Listed below are the lattice thermal conductivity at 300 K, minimum direct gap and effective hole mass of 9 crystals of space group P3m1. All values were calculated with r2SCAN in the unnamed plane-wave code.

| crystal | lattice thermal conductivity at 300 K (W/(m K)) | minimum direct gap (eV) | hole mass (mₑ) |
|---|---|---|---|
| Al5InP6 | 43 | 2.2 | 0.413 |
| Al3Ga2InP6 | 37 | 1.6 | 0.394 |
| MgCd3Te2Se2 | 5 | 1.0 | 0.341 |
| Al6SbAs4P | 39 | 1.0 | 0.298 |
| Al3SbAsP | 35 | 1.1 | 0.267 |
| B3SbAsP | 157 | 1.6 | 0.236 |
| AlIn5As2P4 | 14 | 0.5 | 0.182 |
| Cd5HgTe4Se2 | 2 | 0.4 | 0.173 |
| Al3Ga3Sb5As | 24 | 0.4 | 0.153 |

Crystals with a larger effective hole mass tend to have a larger minimum direct gap. Compared with B3SbAsP, MgCd3Te2Se2 has the larger effective hole mass (0.341 mₑ against 0.236 mₑ), yet its minimum direct gap is smaller, at 1.0 eV against 1.6 eV. The effective hole mass is largest for Al5InP6 (0.413 mₑ) and smallest for Al3Ga3Sb5As (0.153 mₑ). Crystals that contain arsenic (5 in the table) average 0.227 mₑ in effective hole mass, the others 0.330 mₑ.